## Computed mean nearest-neighbour distance and density of selected crystals of three elements

For 10 crystals of three elements, the mean nearest-neighbour distance and density were calculated with the unnamed code at the r2SCAN+D3(BJ) level and are given in the table. The column of mean atomic mass is derived from the formula of each crystal rather than calculated.

```json
[
  {"crystal": "ZnCN2", "structure": "I-42d", "mean nearest-neighbour distance (Å)": 1.41, "mean atomic mass (u)": 26, "density (g/cm³)": 3.405},
  {"crystal": "SiGe3O8", "structure": "P3m1", "mean nearest-neighbour distance (Å)": 1.66, "mean atomic mass (u)": 31, "density (g/cm³)": 2.640},
  {"crystal": "AsNF2", "structure": "Cmc2_1", "mean nearest-neighbour distance (Å)": 1.70, "mean atomic mass (u)": 32, "density (g/cm³)": 3.546},
  {"crystal": "Bi3Te2S", "structure": "P-3m1", "mean nearest-neighbour distance (Å)": 2.99, "mean atomic mass (u)": 152, "density (g/cm³)": 7.855},
  {"crystal": "ZrWS4", "structure": "P-3m1", "mean nearest-neighbour distance (Å)": 2.49, "mean atomic mass (u)": 67, "density (g/cm³)": 5.567},
  {"crystal": "AlBiO3", "structure": "R-3c", "mean nearest-neighbour distance (Å)": 2.00, "mean atomic mass (u)": 57, "density (g/cm³)": 8.864},
  {"crystal": "CaMg3Se4", "structure": "Cm", "mean nearest-neighbour distance (Å)": 2.58, "mean atomic mass (u)": 54, "density (g/cm³)": 3.191},
  {"crystal": "B6Sb5P", "structure": "P31m", "mean nearest-neighbour distance (Å)": 2.12, "mean atomic mass (u)": 59, "density (g/cm³)": 5.877},
  {"crystal": "W2SeS3", "structure": "P3m1", "mean nearest-neighbour distance (Å)": 2.43, "mean atomic mass (u)": 90, "density (g/cm³)": 8.093},
  {"crystal": "GaInSe2", "structure": "Cm", "mean nearest-neighbour distance (Å)": 2.51, "mean atomic mass (u)": 86, "density (g/cm³)": 5.564}
]
```

The mean nearest-neighbour distance ranges from 1.41 Å for ZnCN2 to 2.99 Å for Bi3Te2S. For most crystals in the table, a larger mean nearest-neighbour distance corresponds to a higher mean atomic mass. The trend is broken by CaMg3Se4 and W2SeS3. With 2.58 Å, CaMg3Se4 has a larger mean nearest-neighbour distance than W2SeS3 with 2.43 Å, but the mean atomic mass of CaMg3Se4 (54 u) is lower than that of W2SeS3 (90 u).